**Calculated band gaps for crystals of space group P-6m2**

Calculations with PBE0 in VASP gave the band gaps listed here. The table holds 16 crystals of space group P-6m2. These calculations start from structures relaxed with PBEsol. Unlike the other columns, the mean atomic mass is not computed. The formula gives it.

| crystal | mean atomic mass (u) | band gap (eV) |
|---|---|---|
| Cs2ScAsSe | 93 | 0.813 |
| Rb6CuAuO2 | 81 | 2.682 |
| KZnSb | 75 | 1.986 |
| GaInBi2O6 | 70 | 3.050 |
| CsMg2TlCl6 | 60 | 6.555 |
| Na6BiSb | 59 | 1.213 |
| Na6BiN | 45 | 0.494 |
| Sc2AlBiO6 | 42 | 3.524 |
| Sc2GaInO6 | 37 | 4.710 |
| ScGaN2 | 36 | 2.285 |
| Sc2AlInO6 | 33 | 4.827 |
| GaAlN2 | 31 | 3.936 |
| YSc2AlO6 | 30 | 5.888 |
| Na6AsN | 28 | 0.409 |
| Sc2AlGaO6 | 28 | 5.789 |
| Na6PN | 23 | 0.963 |

The largest band gap in the table belongs to CsMg2TlCl6. The smallest belongs to Na6AsN. Knowing the mean atomic mass of a crystal here does not help to guess its band gap. Compare CsMg2TlCl6 and Na6BiSb. The mean atomic mass is almost equal (60 u, 59 u). The band gap is not (6.555 eV, 1.213 eV).